I ran PBE calculations in GPAW 26.7.0 for 12 crystals that contain manganese, and the table gives their maximum atomic spin moment and mean nearest-neighbour distance. The mean atomic mass is fixed by the formula of each crystal, so it is not an output of the calculations.

```
crystal,structure,max. spin moment of an atom (μB),mean nearest-neighbour distance (Å),mean atomic mass (u)
Mn6AlSi,Pm-3,0.49,2.2783,48
MnFe2NiB2,Fmm2,2.19,2.1538,41
MnFe4Co3,Cmmm,2.67,2.4680,57
Sr2MnSnO6,P-3m1,2.73,2.0853,44
MnCo2Si,Heusler,2.91,2.4425,50
MnCo2RuSi2,P-3m1,2.95,2.4198,55
Zr3Mn3Sn2,P-6m2,3.20,2.9839,84
LaMnO3,cubic perovskite,3.27,2.1185,48
MnNi2Pt,C2/m,3.30,2.5877,92
MnRuAs,P-62m,3.52,2.5219,77
Mn3CrO6,R3,3.86,1.9550,31
MgMn2Se3,Cmcm,4.02,2.6961,62
```

Of the crystals in the table, Zr3Mn3Sn2 has the largest mean nearest-neighbour distance, at 2.9839 Å, and Mn3CrO6 has the smallest mean nearest-neighbour distance, at 1.9550 Å. The mean atomic mass and the mean nearest-neighbour distance tend to move together in this set: crystals with a higher mean atomic mass usually have a larger mean nearest-neighbour distance. Against this trend, Sr2MnSnO6 has a mean nearest-neighbour distance of 2.0853 Å, which is smaller than the 2.1538 Å of MnFe2NiB2, although its mean atomic mass of 44 u is higher than the 41 u of MnFe2NiB2.

Calculations of this kind do not show whether all of these crystals can be made, and some of them exist only on paper.